**Table of density, volume per atom and formation energy: crystals that contain mercury**

Values: density, volume per atom and formation energy of 9 crystals that contain mercury, obtained from PET-OMAD-S calculations run in UPET. The mean atomic mass is not a calculated result but follows from the formula.

```
crystal,structure,density (g/cm³),volume per atom (Å³),formation energy (eV/atom),mean atomic mass (u)
Mg2Hg2SeS3,P3m1,5.241,24.8,-0.780,78.12
Zn2Cd3HgSe6,Cm,6.029,26.2,-0.522,95.20
AgHgAsS3,Cc,6.173,21.5,-0.150,79.93
Zn2HgSe3,Imm2,6.480,24.3,-0.508,94.71
AlTlHgTe4,I-4,6.771,33.0,-0.205,134.62
HgCdTe2,R3m,6.847,34.4,-0.254,142.05
CdHg3S4,P-43m,6.948,25.2,-0.297,105.30
Ca3Hg3AsP2,P-6,7.143,22.2,-0.634,95.43
LuHgSn,half-Heusler,10.534,26.0,-0.383,164.76
```

- The volume per atom is largest for HgCdTe2, at 34.4 Å³, and smallest for AgHgAsS3, at 21.5 Å³.
- Where the volume per atom is larger, the mean atomic mass tends to be higher too.
- Mg2Hg2SeS3 goes against this: its volume per atom is larger than that of Ca3Hg3AsP2 (24.8 Å³ against 22.2 Å³), yet its mean atomic mass is lower (78.12 u against 95.43 u).
- A further exception concerns Zn2Cd3HgSe6 and CdHg3S4. Although the volume per atom of Zn2Cd3HgSe6 is larger (26.2 Å³ against 25.2 Å³), its mean atomic mass is lower (95.20 u against 105.30 u).
- Similar in volume per atom, at 26.2 Å³ and 26.0 Å³, Zn2Cd3HgSe6 and LuHgSn differ clearly in mean atomic mass, at 95.20 u and 164.76 u.